Crystals of space group P-1, calculated formation energy and maximum atomic spin moment

I calculated the formation energy and maximum atomic spin moment for 7 crystals of space group P-1 with rev-vdW-DF2, using VASP 6.6.1, and list the results below.

\begin{tabular}{lrr}
\hline
crystal & formation energy (eV/atom) & max. spin moment of an atom (μB) \\
\hline
MnSb2F12 & -2.3485 & 4.54 \\
CrSb2F12 & -2.3230 & 3.25 \\
NiSb2F12 & -2.2006 & 1.70 \\
CuGeH12N2O6 & -0.8751 & 0.58 \\
CuSnH12N2O6 & -0.8731 & 0.58 \\
CuSiH12N2O6 & -1.0048 & 0.57 \\
CuPbH12N2O6 & -0.7561 & 0.56 \\
\hline
\end{tabular}

On the whole, the formation energy falls as the maximum atomic spin moment rises, though not for every pair. The tendency does not hold for CuSnH12N2O6 and CuSiH12N2O6. Although CuSnH12N2O6 has the larger maximum atomic spin moment, 0.58 μB compared with 0.57 μB, its formation energy of -0.8731 eV/atom is higher than the -1.0048 eV/atom of CuSiH12N2O6. Down the group, the formation energy grows steadily: CuSiH12N2O6 -1.0048 eV/atom, CuGeH12N2O6 -0.8751 eV/atom, CuSnH12N2O6 -0.8731 eV/atom, CuPbH12N2O6 -0.7561 eV/atom.